Crystals of space group Cmc2_1 that contain nitrogen: lattice parameter b, lattice parameter a and band gap

This table covers 6 crystals of space group Cmc2_1 that contain nitrogen. Its columns give the lattice parameter b, lattice parameter a and band gap. The numbers come from LDA calculations run in Quantum ESPRESSO.

| crystal | b (Å) | a (Å) | band gap (eV) |
|---|---|---|---|
| AlB2N3 | 4.7214 | 8.221 | 4.76 |
| LiSi2N3 | 5.2422 | 9.153 | 4.97 |
| Al2GaN3 | 5.3864 | 9.332 | 3.59 |
| Si2N2O | 5.4837 | 8.864 | 5.01 |
| Al2InN3 | 5.5648 | 9.674 | 2.41 |
| Ti2N2O | 5.9183 | 9.949 | 2.13 |

A pattern appears when we sort by lattice parameter a. As the lattice parameter a becomes larger, the lattice parameter b mostly becomes larger. Some crystals may break the pattern. Be careful with this trend. For LiSi2N3, the lattice parameter a is 9.153 Å and the lattice parameter b is 5.2422 Å. For Si2N2O, the lattice parameter a is 8.864 Å and the lattice parameter b is 5.4837 Å. Here the larger lattice parameter a comes with a lattice parameter b that is smaller. The lattice parameter b is largest for Ti2N2O. Its value is 5.9183 Å. The lattice parameter b is smallest for AlB2N3. Its value is 4.7214 Å.

Band gaps from LDA are usually on the small side. Measurements tend to give larger values.